**Crystals of four elements: density and volume per atom**

The following table gives calculated values of density and volume per atom for 13 crystals of four elements. All calculations used r2SCAN and were run in the unnamed code.

```
crystal              density (g/cm³)  volume per atom (Å³)
Si6Ge2SnC3 (Cm)                3.923                16.526
Ba4ZnCdSn2 (R-3m)              5.359                37.355
LiMgAuSn (F-43m)               7.922                18.179
Ta2Nb5VN8 (P3m1)               8.051                12.754
ZnAlCuP2 (Pmmm)                4.074                17.760
Sc2CdSnO6 (P-6m2)              5.251                13.189
LaTaP2Cl2 (R-3m)               5.390                23.245
Hf2TaNbGe4 (Pmmm)             10.831                17.657
Zr2Pb2N3F3 (Pmmm)              7.669                15.067
Sn2Pb2Se3S (I4/mmm)            6.889                27.745
CoIrSiGe (P2_1)               11.518                12.682
Si4GeSnO12 (C222)              2.995                15.265
Ba2Ti2S5O (I4/mmm)             4.376                20.744
```

The volume per atom and the density show no clear relation in this table. Recall that density = (mean atomic mass) / (volume per atom). For masses in u and volumes in Å³, the factor 1.6605 converts the result to g/cm³. Reading down the volume per atom column, the largest value is that of Ba4ZnCdSn2, 37.355 Å³, and the smallest value is that of CoIrSiGe, 12.682 Å³.